Mean nearest-neighbour distance and surface energy results for films with (001) faces

All values in this table were calculated with LDA, using CP2K. It covers the mean nearest-neighbour distance and surface energy of 9 films with (001) faces.

```
crystal      crystal structure    film  mean nearest-neighbour distance (Å)  surface energy (J/m²)
BiPO4(001)                Cmcm  10.8 Å                               1.6663                   0.49
CoB(001)                  Pnma   5.8 Å                               1.8656                   3.79
CaMoO4(001)             I4_1/a  11.3 Å                               1.8724                   0.73
MgF2(001)               rutile   6.2 Å                               1.8980                   1.28
NiSi(001)                P2_13   4.5 Å                               2.2438                   1.29
CoGe(001)                P2_13   7.0 Å                               2.3002                   1.70
Ni2Cu3(001)               C2/m  11.8 Å                               2.4017                   2.99
TiSi(001)                 Pnma   9.9 Å                               2.4282                   2.87
CdCl2(001)                Pnnm   9.7 Å                               2.5223                   0.48
```

CdCl2(001) came out with the largest mean nearest-neighbour distance, 2.5223 Å. At the other end, BiPO4(001) gave 1.6663 Å. Sorting the entries by mean nearest-neighbour distance did not bring any order into the surface energy.